The maximum shift of a host atom and gap between filled and empty levels of 14 point defects in crystals that contain oxygen are listed below. They were computed with the unnamed code, using r2SCAN.

| crystal | crystal structure | defect | max. shift of a host atom (Å) | gap between filled and empty levels (eV) |
|---|---|---|---|---|
| ScInO3 | R3c | Cu interstitial, cell of 41 atoms | 0.29 | 0.00 |
| Mg4HfTiO8 | C2/m | H interstitial, cell of 29 atoms | 0.25 | 0.00 |
| Si3Sn9O16 | C222 | H interstitial, cell of 29 atoms | 0.06 | 0.00 |
| In2O3 | Ia-3 | O vacancy, cell of 39 atoms | 0.14 | 1.27 |
| GeSnO4 | P2/c | Ge vacancy, cell of 23 atoms | 0.26 | 0.37 |
| NiSbO3 | R3 | Sb vacancy (site 1 of 2), cell of 39 atoms | 0.38 | 0.00 |
| AlGaO3 | Cc | Ga interstitial, cell of 31 atoms | 0.17 | 0.00 |
| CaGe2O5 | P-1 | O vacancy (site 2 of 5), cell of 31 atoms | 0.26 | 2.79 |
| GaCuW2O8 | P2 | W vacancy (6-fold site), cell of 23 atoms | 0.36 | 0.33 |
| WO3 | P4/nmm | Cu interstitial, cell of 33 atoms | 0.07 | 0.00 |
| Y2TaNbO8 | C2 | Nb-on-Y antisite (site 1 of 2), cell of 24 atoms | 0.08 | 0.43 |
| Na4SeSO8 | F222 | Na interstitial, cell of 29 atoms | 0.42 | 1.35 |
| KLi4NbO5 | P-1 | O vacancy (site 3 of 5), cell of 43 atoms | 0.14 | 1.38 |
| TaNbO5 | Pm | O vacancy (next to 1 Nb and 2 Ta), cell of 27 atoms | 0.17 | 0.30 |

In this table, the maximum shift of a host atom and the gap between filled and empty levels show no clear relation.